### Crystals of space group P2/m: Debye temperature, longitudinal speed of sound, minimum optical phonon frequency and Poisson's ratio

Below are 13 crystals of space group P2/m. Their Debye temperature, longitudinal speed of sound, minimum optical phonon frequency and Poisson's ratio were calculated with MEAM. The program was LAMMPS.

\begin{tabular}{lrrrr}
\hline
crystal & elastic Debye temperature (K) & longitudinal speed of sound (km/s) & min. optical phonon at Γ (cm⁻¹) & Poisson's ratio \\
\hline
Co5Ni & 475.14 & 6.058 & 133.5 & 0.3105 \\
MnFe2Ni3 & 323.49 & 5.219 & 59.9 & 0.3952 \\
MnFe3 & 466.81 & 5.853 & 112.6 & 0.2855 \\
Ni7Pd & 442.07 & 5.673 & 98.3 & 0.3055 \\
Al7Co & 453.88 & 6.599 & 98.3 & 0.3224 \\
Fe2CoNi & 399.18 & 5.759 & 67.4 & 0.3615 \\
Mn3Co2Ni7 & 437.28 & 5.718 & 107.9 & 0.3202 \\
NiPt7 & 252.99 & 4.258 & 59.5 & 0.3855 \\
Fe3Co2Ni & 418.99 & 5.954 & 65.7 & 0.3539 \\
Ni5Pd & 429.22 & 5.593 & 117.6 & 0.3112 \\
MnFeCoNi & 414.81 & 5.708 & 115.1 & 0.3416 \\
CoCu5 & 367.47 & 5.090 & 101.5 & 0.3411 \\
Cu5Pt & 298.23 & 4.400 & 73.2 & 0.3588 \\
\hline
\end{tabular}

Al7Co has the highest longitudinal speed of sound, with 6.599 km/s. NiPt7 has the lowest, with 4.258 km/s. The longitudinal speed of sound and the Debye temperature tend to rise together. There may be exceptions. Not every pair follows the trend. For Fe2CoNi, the longitudinal speed of sound is 5.759 km/s and the Debye temperature is 399.18 K. For Ni7Pd, they are 5.673 km/s and 442.07 K. So Fe2CoNi has the higher longitudinal speed of sound but the lower Debye temperature. Averaged over the 7 crystals that contain cobalt, the longitudinal speed of sound is 5.841 km/s. Averaged over the others, it is 5.166 km/s.